The longitudinal speed of sound, elastic constant C13 and elastic constant C11 shown here for 10 crystals that contain silicon were not measured but calculated, with MACE-MPA-0 as implemented in MACE 0.3.16.

| crystal | structure | longitudinal speed of sound (km/s) | C13 (GPa) | C11 (GPa) |
|---|---|---|---|---|
| LiCdAgSiS4 | I-4 | 4.331 | 34.7 | 63.3 |
| NbVSiC | P4/mmm | 6.890 | 36.0 | 379.5 |
| TaNb3SiC3 | P3m1 | 7.011 | 199.4 | 424.7 |
| ZnSiP2 | P-4m2 | 6.540 | 71.2 | 138.6 |
| Si3GeSn2 | I-4m2 | 4.960 | 55.5 | 107.1 |
| VWSi4 | I4_1/amd | 7.762 | 125.0 | 458.4 |
| ZrHfSi2S8 | I-4m2 | 5.412 | 64.8 | 104.2 |
| SiO2 | I-42d | 5.558 | 14.1 | 89.4 |
| TiCoSi2Ge2 | R3m | 5.888 | 81.0 | 161.4 |
| Ru2SiGe | P4/mmm | 6.611 | 193.6 | 489.1 |

Of the crystals in the table, VWSi4 had the highest longitudinal speed of sound, at 7.762 km/s, and LiCdAgSiS4 the lowest, at 4.331 km/s. In most cases, a higher longitudinal speed of sound was accompanied by a higher elastic constant C11. An exception to this tendency was TaNb3SiC3: its longitudinal speed of sound was higher than that of Ru2SiGe (7.011 km/s against 6.611 km/s), yet its elastic constant C11 was lower (424.7 GPa against 489.1 GPa). The longitudinal speed of sound was almost equal for ZnSiP2 (6.540 km/s) and Ru2SiGe (6.611 km/s), whereas the elastic constant C11 was 138.6 GPa for the former and 489.1 GPa for the latter.